Mean nearest-neighbour distance, work function and surface energy were calculated for 10 films with (001) faces with LDA in VASP and are collected below.

| crystal | crystal structure | film | mean nearest-neighbour distance (Å) | work function (eV) | surface energy (J/m²) |
|---|---|---|---|---|---|
| Ag(001) | fcc | 16.0 Å | 2.816 | 4.67 | 1.27 |
| Co2C(001) | Pnnm | 4.2 Å | 1.813 | 5.44 | 3.48 |
| TiN(001) | rock salt | 10.4 Å | 2.044 | 3.22 | 1.69 |
| Al(001) | fcc | 14.1 Å | 2.813 | 4.35 | 1.16 |
| Co2NiSi6(001) | Immm | 11.2 Å | 2.280 | 5.16 | 2.05 |
| VNi2(001) | Immm | 14.8 Å | 2.447 | 5.26 | 3.25 |
| Ti2Ag(001) | I4/mmm | 17.9 Å | 2.783 | 4.28 | 3.03 |
| Ru(001) | fcc | 3.7 Å | 2.484 | 5.11 | 3.54 |
| PdSi(001) | Pnma | 9.1 Å | 2.402 | 4.88 | 1.90 |
| Cu(001) | fcc | 5.4 Å | 2.461 | 5.02 | 1.97 |

In most rows a higher surface energy goes with a larger work function. Exception: Ti2Ag(001) has the higher surface energy (3.03 J/m² vs 1.90 J/m² for PdSi(001)), but its work function is smaller (4.28 eV vs 4.88 eV).

One more deviation concerns TiN(001) and Al(001). Of the two, TiN(001) has the higher surface energy, 1.69 J/m² to 1.16 J/m². Its work function (3.22 eV) is nevertheless smaller than that of Al(001) (4.35 eV). Range of surface energy: from 1.16 J/m² for Al(001) to 3.54 J/m² for Ru(001).